## Calculated density, volume per atom and formation energy for crystals of space group Cm that contain carbon

VASP calculations with PBE gave the density, volume per atom and formation energy of the 10 crystals of space group Cm that contain carbon set out in the table. Unlike the other columns, the mean atomic mass is not a computed quantity but follows from the formula. As is usual with PBE, volumes are likely slightly overestimated and densities slightly underestimated.

```json
[
  {"crystal": "GeSn3C6", "mean atomic mass (u)": 50.1, "density (g/cm³)": 4.94, "volume per atom (Å³)": 16.8, "formation energy (eV/atom)": 0.762},
  {"crystal": "HfTi2Si3C6", "mean atomic mass (u)": 35.9, "density (g/cm³)": 4.85, "volume per atom (Å³)": 12.3, "formation energy (eV/atom)": -0.102},
  {"crystal": "Si4Ge2SnC3", "mean atomic mass (u)": 41.2, "density (g/cm³)": 4.42, "volume per atom (Å³)": 15.5, "formation energy (eV/atom)": 0.272},
  {"crystal": "Sc3MnBC3", "mean atomic mass (u)": 29.6, "density (g/cm³)": 4.16, "volume per atom (Å³)": 11.8, "formation energy (eV/atom)": -0.467},
  {"crystal": "Hf2Ta3MoC6", "mean atomic mass (u)": 89.0, "density (g/cm³)": 12.87, "volume per atom (Å³)": 11.5, "formation energy (eV/atom)": -0.653},
  {"crystal": "Ti6TaVC4", "mean atomic mass (u)": 47.3, "density (g/cm³)": 5.98, "volume per atom (Å³)": 13.1, "formation energy (eV/atom)": -0.639},
  {"crystal": "Hf2Ta3WC6", "mean atomic mass (u)": 96.3, "density (g/cm³)": 13.95, "volume per atom (Å³)": 11.5, "formation energy (eV/atom)": -0.638},
  {"crystal": "Nb3W3C5", "mean atomic mass (u)": 80.9, "density (g/cm³)": 11.43, "volume per atom (Å³)": 11.8, "formation energy (eV/atom)": -0.286},
  {"crystal": "Si7Ge2Sn2C", "mean atomic mass (u)": 49.3, "density (g/cm³)": 3.87, "volume per atom (Å³)": 21.2, "formation energy (eV/atom)": 0.260},
  {"crystal": "Hf2Ta3CrC6", "mean atomic mass (u)": 85.3, "density (g/cm³)": 12.49, "volume per atom (Å³)": 11.3, "formation energy (eV/atom)": -0.614}
]
```

Volume per atom runs from 11.3 Å³ for Hf2Ta3CrC6 up to 21.2 Å³ for Si7Ge2Sn2C. Density and volume per atom broadly run against each other here: a higher density usually comes with a smaller volume per atom. It does not hold for GeSn3C6 against Sc3MnBC3: density 4.94 g/cm³ against 4.16 g/cm³, but volume per atom 16.8 Å³ against 11.8 Å³, so the volume per atom of GeSn3C6 is larger. Mean atomic mass explains it: 50.1 u for GeSn3C6 and 29.6 u for Sc3MnBC3. That difference outweighs the larger volume per atom of GeSn3C6, so GeSn3C6 ends up the denser of the two. Splitting the table, the 3 crystals that contain germanium average 17.8 Å³ in volume per atom, and the rest average 11.9 Å³. GeSn3C6 and HfTi2Si3C6 have almost the same density (4.94 g/cm³ and 4.85 g/cm³), yet their values of volume per atom differ clearly: 16.8 Å³ against 12.3 Å³.